**Films that contain bismuth: band gap, work function and mean nearest-neighbour distance**

The table lists the band gap, work function and mean nearest-neighbour distance of 10 films that contain bismuth, as calculated with PBEsol in Quantum ESPRESSO.

| crystal | crystal structure | film | band gap (eV) | work function (eV) | mean nearest-neighbour distance (Å) |
|---|---|---|---|---|---|
| Rb5Sr2Bi3(100) | I4/mmm | 8.8 Å | 0.0 | 2.32 | 3.5572 |
| InBi(11-20) | – | 9 Å, In at the surface | 0.0 | 4.04 | 3.0797 |
| Na11Au4Bi5(110) | – | 13 Å, Au at the surface | 0.0 | 3.86 | 3.0205 |
| Na3Bi(0001) | P6_3/mmc | 19.3 Å | 0.0 | 2.86 | 3.1534 |
| CaBi2(001) | Cmcm | 4.5 Å | 0.0 | 3.76 | 3.0659 |
| Bi3SbTe4Se2(010) | Cm | 6.4 Å | 0.0 | 4.40 | 2.8044 |
| Sr2Bi(100) | I4/mmm | 7.5 Å | 0.0 | 2.73 | 3.4085 |
| MnBi(11-20) | NiAs type | 4.2 Å | 0.0 | 4.22 | 2.7170 |
| PbBi(001) | rock salt | 6.4 Å | 0.0 | 4.32 | 3.0593 |
| LaBi(001) | rock salt | 9.8 Å | 0.0 | 3.64 | 3.2308 |

The work function is mostly smaller where the mean nearest-neighbour distance is larger. An exception is formed by InBi(11-20) and Na11Au4Bi5(110): the mean nearest-neighbour distance of InBi(11-20) (3.0797 Å) is larger than that of Na11Au4Bi5(110) (3.0205 Å), yet its work function (4.04 eV) is larger than that of Na11Au4Bi5(110) (3.86 eV). The mean nearest-neighbour distance ranges from 2.7170 Å for MnBi(11-20) to 3.5572 Å for Rb5Sr2Bi3(100).